Point defects in crystals that contain ruthenium: change in volume per atom and density of states near the Fermi level

Calculations with PBEsol in VASP supply the change in volume per atom and density of states near the Fermi level of 11 point defects in crystals that contain ruthenium, which the following table sets side by side.

| crystal | crystal structure | defect | change in volume (%) | DOS within 0.4 eV of the Fermi level (states/eV per atom) |
|---|---|---|---|---|
| Sr2TiRuO6 | P4/mmm | 16.7% N | 0.04 | 0.3 |
| NiRuSi4 | P4/mmm | Pd-doped, cell of 24 atoms | 0.81 | 0.3 |
| NbAl2Ru | I-4m2 | 12.5% Zr | 1.07 | 0.5 |
| AlRu | CsCl type | Ir-doped, cell of 32 atoms | 0.04 | 0.7 |
| LaRu3Si2 | P6/mmm | Ba-doped, cell of 36 atoms | 1.15 | 0.6 |
| Ir3Ru7 | P3m1 | 4.76% Mn | -0.62 | 0.9 |
| PtRu3 | P-6m2 | 16.7% Ag, −1% biaxial strain in the (0001) plane | 2.76 | 1.1 |
| NiRu2 | P-3m1 | 5.56% Co | -1.03 | 1.3 |
| Al4RuMo | Cmmm | Cd-doped, cell of 36 atoms | 1.06 | 0.8 |
| Ru7B3 | P6_3mc | 16.7% C | -0.11 | 0.9 |
| Al2RhRu | P4/mmm | 12.5% Mn | 0.00 | 0.3 |

No crystal here has a change in volume per atom above that of PtRu3 with 16.7% Ag, 2.76 %, and none falls below that of NiRu2 with 5.56% Co, -1.03 %. Knowing the density of states near the Fermi level of a crystal here tells us little about its change in volume per atom.